This table lists the change in volume per atom, distance to the site's neighbours and density of states near the Fermi level of 11 point defects in crystals that contain copper. All values were calculated with r2SCAN in the unnamed code.

```
crystal	crystal structure	defect	change in volume (%)	mean distance to neighbours (Å)	DOS within 0.4 eV of the Fermi level (states/eV per atom)
Sr2Cu6P5	I4/mmm	10% As	1.28	2.51	0.203
Cu2GeSe3	Imm2	Sb-doped, cell of 30 atoms	1.48	2.52	0.237
Cu3Sn	P6_3/mmc	5.56% Mn	1.20	2.73	0.281
CuPdSi2Ge2	R3m	Ga-doped, cell of 24 atoms	0.29	2.75	0.297
CuAgSn	I4/mmm	10% Au	1.40	2.86	0.313
Cu3AsSe4	I-42m	Mo-doped, cell of 32 atoms	0.00	2.38	0.330
CuRh2Si	Heusler	Zn-doped, cell of 32 atoms	0.29	2.52	0.353
BaZnCuAs2	I-4m2	11.1% Ni	-0.48	2.33	0.400
Al6CuIrMo	I4mm	Li-doped, cell of 36 atoms	0.94	2.63	0.424
Al3NiCuPt	R3m	Fe-doped, cell of 24 atoms	0.79	2.73	0.460
Ni4CuAuSn2	R-3m	Al-doped, cell of 32 atoms	-1.37	2.73	0.524
```

Crystals with a higher density of states near the Fermi level tend to have a smaller change in volume per atom. Li-doped Al6CuIrMo and Mo-doped Cu3AsSe4 break the pattern. Li-doped Al6CuIrMo has the higher density of states near the Fermi level, at 0.424 states/eV per atom against 0.330 states/eV per atom. Its change in volume per atom, 0.94 %, is larger than the 0.00 % of Mo-doped Cu3AsSe4.